For 15 crystals with the Heusler structure, the density of states near the Fermi level and Fermi velocity listed here come from calculations with PBEsol, carried out in FLEUR MaX-R8.1. The mean atomic mass does not come from the calculations at all but simply from the composition in the formula.

```
crystal	DOS within 0.2 eV of the Fermi level (states/eV per atom)	mean atomic mass (u)	mean Fermi velocity (×10⁵ m/s)
CoNi2Sn	1.454	74	1.993
MnCoSn2	1.490	88	2.130
TaAlNi2	0.583	81	3.511
TaInNi2	0.573	103	3.612
LuNi2Sn	0.648	103	3.994
InCo2Ge	0.448	76	4.540
CaLaCd2	0.715	101	4.549
ScGaNi2	0.597	58	4.724
TaV2W	1.234	117	4.857
TiTaMo2	1.153	105	5.030
MnAlPd2	0.469	74	6.505
ZrInCu2	0.333	83	6.886
HfAlCu2	0.300	83	7.656
Li2CdSi	0.329	39	8.178
ZnCuPt2	0.172	130	9.757
```

ZnCuPt2 has the lowest density of states near the Fermi level in the table (0.172 states/eV per atom), and MnCoSn2 the highest (1.490 states/eV per atom). The Fermi velocity and the density of states near the Fermi level tend to pull in opposite directions: where the Fermi velocity is higher, the density of states near the Fermi level is usually lower. Not every crystal follows suit. Although TaV2W exceeds TaAlNi2 in Fermi velocity, with 4.857 ×10⁵ m/s against 3.511 ×10⁵ m/s, its density of states near the Fermi level of 1.234 states/eV per atom is higher than that of TaAlNi2, which is 0.583 states/eV per atom. Averaged over the 3 crystals that contain tin, the density of states near the Fermi level comes to 1.197 states/eV per atom. The remaining crystals average 0.576 states/eV per atom.